**Calculated density and volume per atom of crystals that contain oxygen**

The density and volume per atom in this table were calculated for 7 crystals that contain oxygen with CHGNet 0.3.0. The calculations were run in the chgnet package. The mean atomic mass is taken from the formula of each crystal, not from the calculations.

| crystal | density (g/cm³) | mean atomic mass (u) | volume per atom (Å³) |
|---|---|---|---|
| SnO2 (C2) | 3.1 | 50 | 27.187 |
| Ca2ScVO6 (I4/m) | 3.8 | 27 | 11.843 |
| BaCaSeO (P4/mmm) | 4.5 | 68 | 25.406 |
| LaVO4 (I4_1/amd) | 4.5 | 42 | 15.573 |
| Li2TaNbO6 (Pmm2) | 4.9 | 38 | 12.898 |
| Li2TaNbO6 (R-3) | 5.8 | 38 | 11.079 |
| HfSn3O8 (P-4m2) | 7.8 | 55 | 11.725 |

In general, the volume per atom tends to be smaller where the density is higher, though not in every case. BaCaSeO goes against this trend. Its density is higher than that of Ca2ScVO6, 4.5 g/cm³ against 3.8 g/cm³. Yet its volume per atom is larger, 25.406 Å³ against 11.843 Å³. The atoms of BaCaSeO are heavier on average than those of Ca2ScVO6 (68 u against 27 u). Because density is mean atomic mass over volume per atom, this explains why BaCaSeO is denser despite its larger volume per atom. Among these crystals, SnO2 has the largest volume per atom, at 27.187 Å³, and Li2TaNbO6 (R-3) the smallest, at 11.079 Å³.